Outward shift of the neighbours and maximum shift of a host atom in point defects in crystals that contain silicon

This table reports calculated outward shift of the neighbours and maximum shift of a host atom for 11 point defects in crystals that contain silicon. The calculations used PBEsol in GPAW.

| crystal | crystal structure | defect | mean outward shift of neighbours (Å) | max. shift of a host atom (Å) |
|---|---|---|---|---|
| Si5Sn | P3m1 | Sn vacancy, cell of 23 atoms | -0.623 | 0.7 |
| Si4Ge | R3m | Si vacancy (site 4 of 8), cell of 29 atoms | -0.333 | 0.4 |
| Si4Ge3C | Amm2 | C-on-Si antisite (next to 4 Ge), cell of 32 atoms | -0.293 | 0.3 |
| SiGe | C2/c | Ge vacancy, cell of 31 atoms | -0.283 | 0.4 |
| Si3GeSn2N8 | Pm | Si-on-Sn antisite (site 2 of 2), cell of 28 atoms | -0.234 | 0.4 |
| Si5Ge6Sn | Cm | Si vacancy (site 4 of 5), cell of 35 atoms | -0.221 | 0.3 |
| SiGe3 | C2/m | Si-on-Ge antisite (next to 2 Ge and 2 Si), cell of 32 atoms | -0.040 | 0.0 |
| SiGe15 | Pm | Si-on-Ge antisite (site 8 of 15), cell of 32 atoms | -0.036 | 0.0 |
| W2MoSi6 | Fmmm | Mo-on-Si antisite (next to 3 Mo, 5 Si and 2 W), cell of 27 atoms | 0.018 | 0.0 |
| Si4Ge5Sn | Imm2 | Sn-on-Si antisite (site 1 of 4), cell of 30 atoms | 0.167 | 0.2 |
| Si3SnC4 | P-43m | Si-on-C antisite, cell of 32 atoms | 0.255 | 0.3 |

With 0.255 Å, the Si-on-C antisite in Si3SnC4 shows the largest outward shift of the neighbours of the crystals listed, whereas the Sn vacancy in Si5Sn shows the smallest outward shift of the neighbours, -0.623 Å. In most cases, the maximum shift of a host atom is smaller where the outward shift of the neighbours is larger. Comparing the Si-on-C antisite in Si3SnC4 with the Si-on-Ge antisite in SiGe3 gives a counterexample. The outward shift of the neighbours of the Si-on-C antisite in Si3SnC4 (0.255 Å) exceeds that of the Si-on-Ge antisite in SiGe3 (-0.040 Å), while the maximum shift of a host atom of the Si-on-C antisite in Si3SnC4 (0.3 Å) is larger than that of the Si-on-Ge antisite in SiGe3 (0.0 Å).